## Computed minimum direct gaps for crystals that contain tellurium

This report covers 8 crystals that contain tellurium. Their minimum direct gaps were obtained from mBJ calculations carried out in VASP and are given in the following table. The structures used here were relaxed beforehand with PBEsol. The column for mean atomic mass requires no calculation, since it is determined by the formula.

| crystal | structure | minimum direct gap (eV) | mean atomic mass (u) |
|---|---|---|---|
| SrTe | rock salt | 3.001 | 107.61 |
| Ba2ZnTeO6 | Fm-3m | 2.790 | 56.36 |
| ZnBeTeSe | P3m1 | 2.561 | 70.24 |
| CsAuTe | Pmma | 1.929 | 152.49 |
| Zn3HgTe4 | Amm2 | 1.438 | 113.39 |
| Pb2TeSe | P-4m2 | 1.364 | 155.24 |
| PbPTe3 | P2_1/c | 0.981 | 124.19 |
| CdHg2Te3 | P3m1 | 0.385 | 149.40 |

Where the mean atomic mass is higher, the minimum direct gap is usually smaller. This does not hold for CsAuTe and PbPTe3. The mean atomic mass is 152.49 u for CsAuTe and 124.19 u for PbPTe3, while the minimum direct gap is 1.929 eV and 0.981 eV, so the minimum direct gap of CsAuTe is larger. The values of minimum direct gap are bounded by those of SrTe and CdHg2Te3, at 3.001 eV and 0.385 eV respectively.